### Computed band gap, minimum optical phonon frequency and Poisson's ratio for crystals that contain aluminium

The band gap, minimum optical phonon frequency and Poisson's ratio of 7 crystals that contain aluminium are given below. Each value is a calculated result. The calculations used PBEsol in GPAW 26.7.0.

```
crystal           band gap (eV)  min. optical phonon at Γ (cm⁻¹)  Poisson's ratio
AlInO3 (Cc)               2.319                              101            0.308
ScAlP2 (P-4m2)            0.912                               91            0.434
AlCoCu2 (P4/mmm)          0.000                              176            0.306
AlCo3C (Pm-3m)            0.000                              186            0.289
Al2Cd (Immm)              0.000                               87            0.399
Ti3AlGe (Pm-3m)           0.000                             −121            0.307
Sc3AlC (Pm-3m)            0.000                              187            0.175
```

ScAlP2 has the highest Poisson's ratio in the table, at 0.434. Sc3AlC has the lowest, at 0.175. The minimum optical phonon frequency mostly falls as the Poisson's ratio grows. A few crystals may break this pattern.

ScAlP2 and Ti3AlGe go against this tendency. ScAlP2 has the higher Poisson's ratio, 0.434 against 0.307. Yet its minimum optical phonon frequency is higher, 91 cm⁻¹ against −121 cm⁻¹. AlInO3 has a Poisson's ratio of 0.308, and Ti3AlGe one of 0.307. These are nearly equal. The minimum optical phonon frequency is 101 cm⁻¹ for AlInO3 but −121 cm⁻¹ for Ti3AlGe. The band gaps here come from PBEsol. Such band gaps are usually smaller than measured ones. In the phonon table, imaginary frequencies appear with a minus sign. Where one appears, the structure is not stable in this form.